This brief covers 12 point defects in crystals that contain oxygen. Their maximum gap near the Fermi level and defect formation energy were calculated with PBEsol, run in Quantum ESPRESSO 7.5.

```
crystal     crystal structure                                                     defect  max. gap near the Fermi level (eV)  defect formation energy (eV)
TiO2                   P2_1/c                          Li interstitial, cell of 25 atoms                                 2.2                        -0.374
ZrHfO4                 P2_1/m                        Zr-on-Hf antisite, cell of 24 atoms                                 4.2                         0.309
GaInO3                    R32                           H interstitial, cell of 41 atoms                                 1.6                         1.006
MgZnO2                   R-3m                        Zn-on-Mg antisite, cell of 28 atoms                                 2.3                         2.841
ZrHf3O8                 P-4m2                          Zr interstitial, cell of 49 atoms                                 2.3                         3.076
Li2MgMn3O8               R-3m        O vacancy (next to 1 Li and 3 Mn), cell of 27 atoms                                 0.3                         4.017
ZrTi2GeO8                  Pm          Ge-on-Ti antisite (site 2 of 2), cell of 24 atoms                                 3.2                         4.443
MnAlInO4                 Imma  O vacancy (next to 2 Al, 1 In and 1 Mn), cell of 27 atoms                                 1.1                         4.695
ZrHfTi2O8                  P2                  O vacancy (site 2 of 4), cell of 23 atoms                                 2.7                         5.874
Al2SiO5                   P-1                 O vacancy (site 9 of 10), cell of 31 atoms                                 4.1                         6.167
Mg2SiO4                spinel                               Mg vacancy, cell of 27 atoms                                 4.6                         8.300
BaTiO3       cubic perovskite                               Ba vacancy, cell of 34 atoms                                 1.8                         8.977
```

The Mg vacancy in Mg2SiO4 has the largest maximum gap near the Fermi level (4.6 eV), while the O vacancy in Li2MgMn3O8 has the smallest maximum gap near the Fermi level (0.3 eV). The data show no evident relation between the maximum gap near the Fermi level and the defect formation energy. The defects are neutral, and their energies are for atoms exchanged with the pure elements.